### Calculated band gaps of crystals that contain indium

For 16 crystals that contain indium, the band gaps were calculated with HSEsol, using VASP, and the results are collected in the following table. Prior to these calculations, all structures were relaxed with LDA. The column of mean atomic mass is obtained from the formula of each crystal rather than from the calculations.

```
crystal             band gap (eV)  mean atomic mass (u)
ScInSi2O7 (C2)                5.5                 29.81
Sc2InN3 (P-3m1)               2.1                 41.13
ZrHfIn4Si2O14 (Cm)            4.6                 45.87
ScInN2 (C2/m)                 2.6                 46.95
ScInN2 (P4/mmm)               1.7                 46.95
InCuO2 (P6_3/mmc)             1.8                 52.59
In4PN3 (P-43m)                0.0                 66.53
GaInAsN (P3m1)                0.0                 68.37
Al3In2As5 (R3m)               1.5                 68.52
GaInAsP (P3m1)                1.2                 72.61
AlGaIn2As4 (R3m)              0.8                 78.25
Ga2InAs3 (Imm2)               1.1                 79.84
In2AsP (P3m1)                 0.8                 83.88
In4As3P (P-43m)               0.8                 89.38
GaInSbAs (P3m1)               0.0                 95.31
GaInAg2Te4 (I-4)              1.0                113.84
```

A larger band gap is, for the most part, accompanied by a lower mean atomic mass. One departure concerns Ga2InAs3 and In4PN3. With a band gap of 1.1 eV, Ga2InAs3 exceeds In4PN3 (0.0 eV), while its mean atomic mass, at 79.84 u, is higher than that of In4PN3, at 66.53 u. A mean band gap of 4.0 eV is found for the 3 crystals that contain oxygen, as against 1.0 eV for the rest of the table.